# Calculated degree of spin polarisation near the Fermi level, density of states near the Fermi level and maximum atomic spin moment for crystals that contain nickel

I ran vdW-DF-cx calculations in SIESTA for 8 crystals that contain nickel, and the table collects the resulting degree of spin polarisation near the Fermi level, density of states near the Fermi level and maximum atomic spin moment. Before these calculations, the structures had been relaxed with a different method, PBEsol.

| crystal | degree of spin polarisation (%) | DOS within 0.2 eV of the Fermi level (states/eV per atom) | max. spin moment of an atom (μB) |
|---|---|---|---|
| NiPd3 (C2/c) | 56.4 | 1.7 | 0.890 |
| Ni3Pt (Cu3Au type) | 60.7 | 1.6 | 0.655 |
| NiAg (P3m1) | 66.5 | 1.2 | 0.531 |
| Co4Ni (Immm) | 71.2 | 1.1 | 1.586 |
| MnFeCo2Ni4 (Pmm2) | 6.0 | 1.0 | 2.968 |
| MgMn2GaNi4 (R-3m) | 34.9 | 0.7 | 3.376 |
| Mn2GaTlNi4 (R-3m) | 22.4 | 0.6 | 3.451 |
| Mn2GaNi4Pb (R-3m) | 15.3 | 0.6 | 3.488 |

The maximum atomic spin moment and the density of states near the Fermi level broadly run in opposite directions here. A larger maximum atomic spin moment usually means a lower density of states near the Fermi level, though not in every case. The trend does not hold everywhere. NiPd3 has a larger maximum atomic spin moment than NiAg (0.890 μB vs. 0.531 μB), and still its density of states near the Fermi level (1.7 states/eV per atom) is higher than that of NiAg (1.2 states/eV per atom). Of all the entries, Mn2GaNi4Pb comes out with the largest maximum atomic spin moment (3.488 μB) and NiAg with the smallest (0.531 μB).